The table lists the defect formation energy and density of states near the Fermi level of 7 silicon vacancies. All values were calculated with PBE in GPAW.

| crystal | crystal structure | defect | defect formation energy (eV) | DOS within 0.4 eV of the Fermi level (states/eV per atom) |
|---|---|---|---|---|
| Nb5Si3 | P6_3/mcm | Si vacancy, cell of 31 atoms | 2.2 | 0.74 |
| Co3NiSi8 | Pmmm | Si vacancy (next to 4 Co), cell of 23 atoms | 2.2 | 0.35 |
| TiSi | Pnma | Si vacancy, cell of 31 atoms | 1.2 | 0.58 |
| Ti3IrSi4 | Pmc2_1 | Si vacancy (site 1 of 4), cell of 31 atoms | 1.1 | 0.59 |
| Si3Ge5Sn2 | R3m | Si vacancy (site 1 of 3), cell of 29 atoms | 0.7 | 0.22 |
| Pt2Si3 | P6_3/mmc | Si vacancy (4-fold site), cell of 29 atoms | 0.7 | 0.31 |
| PdPt3Si4 | Pm | Si vacancy (site 2 of 4), cell of 31 atoms | 0.5 | 0.24 |

There is a trend in the table. Crystals with a higher density of states near the Fermi level tend to have a higher defect formation energy. Compare the Si vacancy in Ti3IrSi4 with the Si vacancy in Co3NiSi8. The density of states near the Fermi level is higher for the Si vacancy in Ti3IrSi4 (0.59 states/eV per atom) than for the Si vacancy in Co3NiSi8 (0.35 states/eV per atom). But the defect formation energy of the Si vacancy in Ti3IrSi4 (1.1 eV) is lower than that of the Si vacancy in Co3NiSi8 (2.2 eV).

All defects here are neutral. The energies assume that atoms are exchanged with the pure elements.